The table lists the Fermi velocities of 10 crystals of two elements, calculated with LDA in FLEUR MaX-R8.1. Before these calculations, the structures were relaxed with PBEsol. The mean atomic mass needs no calculation, since it follows from each formula.

\begin{tabular}{lrr}
\hline
crystal & mean atomic mass (u) & mean Fermi velocity (×10⁵ m/s) \\
\hline
MnGa (P4/mmm) & 62.3 & 4.8 \\
LiGd (CsCl type) & 82.1 & 2.4 \\
TaGe (I-4m2) & 126.8 & 5.8 \\
SrIn2 (P6/mmm) & 105.8 & 7.9 \\
TiPd3 (Cu3Au type) & 91.8 & 2.6 \\
YP2 (P6/mmm) & 50.3 & 9.1 \\
GaSi2 (CdI2 type) & 42.0 & 12.5 \\
AgRu (WC type) & 104.5 & 3.5 \\
TiMo3 (P4/mmm) & 83.9 & 5.8 \\
SrCa (Pmma) & 63.8 & 2.2 \\
\hline
\end{tabular}

GaSi2 and SrCa mark the two ends of the range in Fermi velocity, with 12.5 ×10⁵ m/s and 2.2 ×10⁵ m/s. Knowing the mean atomic mass of a crystal in this table says little about its Fermi velocity. With mean atomic masses of 105.8 u and 104.5 u, SrIn2 and AgRu are close in mean atomic mass. Their Fermi velocities, 7.9 ×10⁵ m/s and 3.5 ×10⁵ m/s, differ clearly.